## Crystals of space group C2/m and their calculated mean nearest-neighbour distance and density

Collected here are the mean nearest-neighbour distance and density of 15 crystals of space group C2/m. None of the values is taken from experiment, since each was obtained in a Tersoff calculation with LAMMPS.

```
crystal  mean nearest-neighbour distance (Å)  density (g/cm³)
Si7Ge                                   2.36            2.748
Si4Ge                                   2.36            2.994
Si2C                                    1.78            2.952
Si                                      2.34            2.213
Ge                                      2.45            5.033
Si7C                                    2.12            2.534
SiGe                                    2.38            3.931
SiGe2                                   2.39            4.419
SiGe7                                   2.42            4.999
SiGe4                                   2.41            4.794
Si5Ge                                   2.36            2.885
Si2Ge                                   2.37            3.419
Si3Ge                                   2.36            3.156
Si3Ge2                                  2.37            3.627
SiGe3                                   2.41            4.655
```

On the whole, the density is higher where the mean nearest-neighbour distance is larger, even if not every pair of crystals follows this pattern. One pair that departs from this trend is Si7Ge and Si2C. Although the mean nearest-neighbour distance of Si7Ge is larger (2.36 Å compared with 1.78 Å), its density of 2.748 g/cm³ is lower than the 2.952 g/cm³ found for Si2C.